Band gap, surface energy, electron affinity and ionisation energy of films that contain lithium

In this exercise we look at 10 films that contain lithium. For each one, the band gap, surface energy, electron affinity and ionisation energy were calculated with PBEsol, using GPAW 26.7.0.

```
crystal,crystal structure,film,band gap (eV),surface energy (J/m²),electron affinity (eV),ionisation energy (eV)
LiCl(110),rock salt,16.1 Å,5.1,0.4,1.481,6.63
LiH(110),rock salt,9.8 Å,2.7,0.8,1.449,4.14
LiGaSeS(100),Pmn2_1,3.9 Å,2.4,0.3,3.639,6.02
Li2LuBiS4(010),C2/m,7.7 Å,2.3,0.7,3.090,5.42
LiScS2(11-20),P-6m2,4.3 Å,1.9,0.5,3.591,5.51
KLiZnS2(100),I-4m2,5.9 Å,1.4,0.7,3.143,4.52
LiAgCl2(110),P4/mmm,10.7 Å,1.3,0.1,3.754,5.08
LiAgSe(100),P2_1,4.1 Å,1.3,0.4,2.691,4.02
Na3LiS4(11-20),P-6m2,6.5 Å,1.2,0.4,3.001,4.17
BaLiBi(11-20),P-6m2,9.7 Å,0.2,0.6,2.639,2.80
```

There is a clear tendency here: where the band gap is larger, the ionisation energy is usually higher too. An exception appears with LiH(110) and LiScS2(11-20). Although LiH(110) has the larger band gap (2.7 eV against 1.9 eV), its ionisation energy of 4.14 eV is lower than the 5.51 eV of LiScS2(11-20).